**The ionisation energy and surface energy of films that contain magnesium**

This table gathers ionisation energy and surface energy for 9 films that contain magnesium. All of them came from PBEsol calculations run in VASP.

```
crystal	crystal structure	film	ionisation energy (eV)	surface energy (J/m²)
Na2MgCl4(100)	Pbam	17.2 Å	6.73	0.34
MgZn2HgS4(11-20)	P3m1	5.9 Å	6.10	0.44
MgSe(110)	zinc blende	6.3 Å	5.96	0.53
MgHg2SeS2(11-20)	P3m1	8.4 Å	5.76	0.30
MgZn2CdO4(11-20)	P3m1	5.0 Å	5.68	1.01
MgO(001)	rock salt	12.6 Å	5.26	1.03
MgGeAs2(110)	I-42d	8.4 Å	5.19	0.65
MgSnAs2(110)	I-42d	10.8 Å	5.18	0.63
MgO2(11-20)	R-3m	6.3 Å	4.76	1.49
```

The surface energy ranged from 0.30 J/m² for MgHg2SeS2(11-20) to 1.49 J/m² for MgO2(11-20). Where the ionisation energy was higher, the surface energy was usually lower. One exception was MgZn2HgS4(11-20) compared with MgHg2SeS2(11-20). Its ionisation energy was higher, at 6.10 eV versus 5.76 eV, but its surface energy, at 0.44 J/m², was higher than the 0.30 J/m² of MgHg2SeS2(11-20). The 3 crystals that contain oxygen had a mean surface energy of 1.18 J/m², the rest one of 0.48 J/m².